Calculated minimum direct gaps of crystals that contain antimony

For 12 crystals that contain antimony, the minimum direct gaps were calculated with HSE06@PBE, using GPAW, and the results are collected in the following table. These calculations start from structures that had already been relaxed with LDA. The mean atomic mass given in the table is not a result of the calculations but follows directly from the formula.

| crystal | structure | mean atomic mass (u) | minimum direct gap (eV) |
|---|---|---|---|
| Cs2Cd2Sb2SeS5 | Cm | 81.1 | 2.03 |
| Li2TaSbN4 | C2/m | 46.6 | 2.15 |
| LiZnSb | P6_3mc | 64.7 | 1.11 |
| SbPO5 | C2/c | 33.2 | 4.94 |
| AlGaSbP | P3m1 | 62.4 | 0.95 |
| Ca2TaSbO6 | I4/m | 47.9 | 2.52 |
| K3Sb | Fm-3m | 59.8 | 1.81 |
| GaSbO4 | P3_121 | 42.6 | 3.85 |
| AlGa2InSb4 | Cm | 96.0 | 0.80 |
| Bi3SbTe5Se | Cm | 146.6 | 0.34 |
| WSb2O6 | Aea2 | 58.2 | 2.45 |
| Al3Sb2As | Imm2 | 66.6 | 1.69 |

Crystals with a higher mean atomic mass tend, on the whole, to have a smaller minimum direct gap. One departure concerns Cs2Cd2Sb2SeS5 and AlGaSbP. With a mean atomic mass of 81.1 u, Cs2Cd2Sb2SeS5 exceeds AlGaSbP (62.4 u), while its minimum direct gap, at 2.03 eV, is larger than that of AlGaSbP, at 0.95 eV. A mean minimum direct gap of 3.44 eV is found for the 4 crystals that contain oxygen, as against 1.36 eV for the rest of the table.